Record of band gap and effective electron mass for crystals that contain oxygen

Below: band gap and effective electron mass for 10 crystals that contain oxygen, as calculated with LDA in SIESTA 5.4.2. Structures used here came from an earlier relaxation with PBE. Unlike the other columns, the mean atomic mass followed directly from the formula.

```
crystal    structure  mean atomic mass (u)  band gap (eV)  electron mass (mₑ)
ScIn3O6          R32                    49          1.840               0.246
ZrSi2GeO8       P2/m                    29          1.216               0.665
LiAgPdO2        Imm2                    51          0.607               0.734
Sr2ZrHfO6       I4/m                    54          3.651               0.644
ZrTiPb2O6     P4/mmm                    65          1.604               0.740
ZnGeO3           R-3                    37          2.060               0.213
Li2NbBiO6        R-3                    41          1.110               0.810
GaInO3          C2/m                    47          1.184               0.186
SrHfAl2O6       Imm2                    42          3.879               1.157
NaLi7O4         R-3m                    11          2.176               0.482
```

No clear tendency linked the mean atomic mass to the band gap among these crystals. The largest band gap in the table was found for SrHfAl2O6, at 3.879 eV. The smallest band gap was that of LiAgPdO2, at 0.607 eV.